## Crystals that contain oxygen and their calculated band gaps

The table gives the band gaps calculated for 11 crystals that contain oxygen. The calculations were performed with VASP at the LDA level. The structures used here were obtained from a preceding relaxation with PBEsol. Unlike the other columns, the mean atomic mass is determined by the composition alone and was not calculated.

| crystal | mean atomic mass (u) | band gap (eV) |
|---|---|---|
| Ta2NbVO8 (Pm) | 52.8 | 0.000 |
| CaY2CrO6 (R-3) | 36.6 | 0.000 |
| Fe2SiO4 (spinel) | 29.1 | 0.000 |
| V2NiO6 (C2/m) | 28.5 | 0.322 |
| AgNbO3 (cubic perovskite) | 49.8 | 1.363 |
| ZrHfGe2O6 (Pmm2) | 51.1 | 1.411 |
| PbSb2O6 (P-31m) | 60.7 | 1.932 |
| ZrTiPb2O6 (P4mm) | 64.9 | 2.258 |
| HfTiO4 (P2_1/m) | 48.4 | 2.800 |
| LiAlO2 (P4_12_12) | 16.5 | 4.636 |
| SiO2 (P6_322) | 20.0 | 5.240 |

No clear relation between the mean atomic mass and the band gap is apparent in this table.